## Crystals that contain molybdenum: mean nearest-neighbour distance, formation energy and density

Below are 15 crystals that contain molybdenum. Their mean nearest-neighbour distance, formation energy and density come from calculations with rev-vdW-DF2 in VASP 6.6.1. The mean atomic mass is not a calculated result. It follows from the formula.

```
crystal            mean atomic mass (u)  mean nearest-neighbour distance (Å)  formation energy (eV/atom)  density (g/cm³)
WMoTe4 (Pmn2_1)                     132                                2.753                     −0.1600            8.450
TiMoTe4 (C2/m)                      109                                2.745                     −0.3842            6.978
V2WMoTe8 (P-6m2)                    117                                2.717                     −0.2246            7.695
MoSn3Se8 (Pmm2)                      90                                2.690                     −0.1991            6.163
MoSnTe2S2 (P-6m2)                    89                                2.687                     −0.2592            6.254
TiMoTe2Se2 (P3m1)                    93                                2.622                     −0.6244            6.529
MoSe2 (CdI2 type)                    85                                2.558                     −0.4544            6.911
Mo3Ge (Pm-3n)                        90                                2.543                     −0.1532            9.925
WMo3Se8 (Imm2)                       92                                2.541                     −0.6506            7.439
MoTeS (Pm)                           85                                2.517                     −0.5981            6.500
V2WMoSe8 (P-6m2)                     84                                2.517                     −0.6671            6.907
Mo2Sn3S10 (C2/m)                     58                                2.504                     −0.6066            4.560
WMo3Se2S6 (Imm2)                     68                                2.431                     −0.9200            6.129
PtMoS4 (C2/m)                        70                                2.416                     −0.4685            6.268
Mo3N (P6_322)                        75                                2.076                     −0.2885            9.563
```

In the table, the mean nearest-neighbour distance ranges from 2.076 Å for Mo3N to 2.753 Å for WMoTe4. So WMoTe4 has the largest mean nearest-neighbour distance and Mo3N the smallest mean nearest-neighbour distance. There is a trend in the table. Crystals with a higher mean atomic mass tend to have a larger mean nearest-neighbour distance. WMo3Se8 does not fit the trend when compared with MoSnTe2S2. It has the higher mean atomic mass of the two (92 u and 89 u). However, its mean nearest-neighbour distance is smaller (2.541 Å and 2.687 Å). One more exception is Mo3N compared with Mo2Sn3S10. Its mean atomic mass is higher, 75 u against 58 u. Its mean nearest-neighbour distance is smaller, 2.076 Å against 2.504 Å.